This table holds calculated minimum optical phonon frequency, Young's modulus and mean nearest-neighbour distance for 11 crystals of space group C2/m. The calculations used GFN1-xTB and were run in tblite.

\begin{tabular}{lrrr}
\hline
crystal & min. optical phonon at Γ (cm⁻¹) & Young's modulus (GPa) & mean nearest-neighbour distance (Å) \\
\hline
Ti2NbMoS8 & -85.75 & 43.12 & 2.37 \\
Si5Sn & 46.85 & 97.09 & 2.42 \\
Ge4C & 51.33 & 96.48 & 2.17 \\
TaW6 & 89.82 & 394.64 & 2.77 \\
CrW7 & 99.15 & 344.12 & 2.76 \\
Ti3SiS8 & 112.43 & 137.29 & 2.29 \\
ZrTi6N7 & 126.68 & 290.15 & 2.04 \\
IrRu3O8 & 137.57 & 176.10 & 1.90 \\
HfV3C4 & 140.78 & 272.68 & 2.04 \\
Ti5MoC6 & 159.79 & 347.99 & 2.12 \\
Ti5C2N3 & 187.53 & 314.33 & 2.08 \\
\hline
\end{tabular}

The mean nearest-neighbour distance and the minimum optical phonon frequency tend to move in opposite directions in this set. Against this trend, TaW6 has a minimum optical phonon frequency of 89.82 cm⁻¹, which is higher than the −85.75 cm⁻¹ of Ti2NbMoS8, although its mean nearest-neighbour distance of 2.77 Å is larger than the 2.37 Å of Ti2NbMoS8. Another exception concerns Ti5C2N3 and IrRu3O8: Ti5C2N3 has the larger mean nearest-neighbour distance (2.08 Å against 1.90 Å), yet its minimum optical phonon frequency of 187.53 cm⁻¹ is higher than the 137.57 cm⁻¹ of IrRu3O8. In this set, TaW6 has the largest mean nearest-neighbour distance and IrRu3O8 the smallest mean nearest-neighbour distance, with values of 2.77 Å and 1.90 Å. Any negative frequency in this table is an imaginary frequency. Its presence means that the structure is not stable in its current form.